# Crystals of space group I4/mmm and their density of states near the Fermi level, formation energy and maximum zone-centre phonon frequency without LO shift

Here you find calculated density of states near the Fermi level, formation energy and maximum zone-centre phonon frequency without LO shift for 10 crystals of space group I4/mmm. The method is PBEsol, and the program is VASP.

```
crystal	DOS within 0.2 eV of the Fermi level (states/eV per atom)	formation energy (eV/atom)	max. phonon at Γ, no LO shift (cm⁻¹)
Ni2Au	1.29	0.1050	236.21
InPb2	0.53	0.0243	84.44
Li3Zn	0.39	-0.0781	402.31
Ti2Cu	0.60	-0.1207	294.64
CaAl2	0.46	-0.1329	267.56
NiCuSn	0.42	-0.1522	235.84
CaCu2Si2	0.30	-0.4489	406.07
TiH2	0.38	-0.5959	1372.03
SrNi2As2	0.53	-0.7058	237.20
YSc2N3	0.03	-1.9582	587.66
```

The maximum zone-centre phonon frequency without LO shift is highest for TiH2 (1372.03 cm⁻¹) and lowest for InPb2 (84.44 cm⁻¹). As a rule, a higher maximum zone-centre phonon frequency without LO shift comes with a lower density of states near the Fermi level. There may be exceptions. The trend is not strict. For Ti2Cu the maximum zone-centre phonon frequency without LO shift is 294.64 cm⁻¹, for NiCuSn it is 235.84 cm⁻¹. So Ti2Cu has the higher maximum zone-centre phonon frequency without LO shift. But the density of states near the Fermi level of Ti2Cu (0.60 states/eV per atom) is higher than that of NiCuSn (0.42 states/eV per atom). Ni2Au and NiCuSn have almost the same maximum zone-centre phonon frequency without LO shift, 236.21 cm⁻¹ and 235.84 cm⁻¹. Their density of states near the Fermi level differs clearly: 1.29 states/eV per atom for Ni2Au, 0.42 states/eV per atom for NiCuSn.